Here we look at 8 zinc vacancies in crystals that contain oxygen. Their maximum gap near the Fermi level, maximum atomic spin moment and defect formation energy were calculated with PBE, using SIESTA, and are given in the table.

```json
[
  {"crystal": "ZnSiO3", "crystal structure": "Imm2", "defect": "Zn vacancy, cell of 29 atoms", "max. gap near the Fermi level (eV)": 2.7, "max. spin moment of an atom (μB)": 0.31, "defect formation energy (eV)": 4.9},
  {"crystal": "Zn2CdO3", "crystal structure": "P3m1", "defect": "Zn vacancy (site 2 of 2), cell of 23 atoms", "max. gap near the Fermi level (eV)": 0.3, "max. spin moment of an atom (μB)": 0.48, "defect formation energy (eV)": 5.8},
  {"crystal": "Mg3ZnO4", "crystal structure": "P-42m", "defect": "Zn vacancy, −1% biaxial strain in the (001) plane, cell of 31 atoms", "max. gap near the Fermi level (eV)": 2.6, "max. spin moment of an atom (μB)": 0.40, "defect formation energy (eV)": 6.3},
  {"crystal": "MgZnGe2O6", "crystal structure": "Pmc2_1", "defect": "Zn vacancy, cell of 39 atoms", "max. gap near the Fermi level (eV)": 2.1, "max. spin moment of an atom (μB)": 0.35, "defect formation energy (eV)": 5.9},
  {"crystal": "ZnIn2O4", "crystal structure": "spinel", "defect": "Zn vacancy, cell of 27 atoms", "max. gap near the Fermi level (eV)": 1.2, "max. spin moment of an atom (μB)": 0.46, "defect formation energy (eV)": 6.4},
  {"crystal": "HfZn2SnO6", "crystal structure": "R3", "defect": "Zn vacancy (site 2 of 2), cell of 39 atoms", "max. gap near the Fermi level (eV)": 2.6, "max. spin moment of an atom (μB)": 0.23, "defect formation energy (eV)": 5.5},
  {"crystal": "MgZnO2", "crystal structure": "Cmmm", "defect": "Zn vacancy, cell of 31 atoms", "max. gap near the Fermi level (eV)": 2.1, "max. spin moment of an atom (μB)": 0.39, "defect formation energy (eV)": 6.1},
  {"crystal": "ZnCdO2", "crystal structure": "Cm", "defect": "Zn vacancy (site 3 of 3), cell of 35 atoms", "max. gap near the Fermi level (eV)": 0.3, "max. spin moment of an atom (μB)": 0.30, "defect formation energy (eV)": 5.6}
]
```

Crystals with a larger maximum atomic spin moment mostly also have a higher defect formation energy. This does not hold for the Zn vacancy in Zn2CdO3 and the Zn vacancy in Mg3ZnO4, though: the maximum atomic spin moment of the Zn vacancy in Zn2CdO3 is larger (0.48 μB compared with 0.40 μB), yet its defect formation energy is lower than that of the Zn vacancy in Mg3ZnO4 (5.8 eV compared with 6.3 eV). Looking at the maximum atomic spin moment, the two ends are the Zn vacancy in Zn2CdO3 (0.48 μB) and the Zn vacancy in HfZn2SnO6 (0.23 μB). For these neutral defects, the energies assume that atoms are exchanged with the pure elements.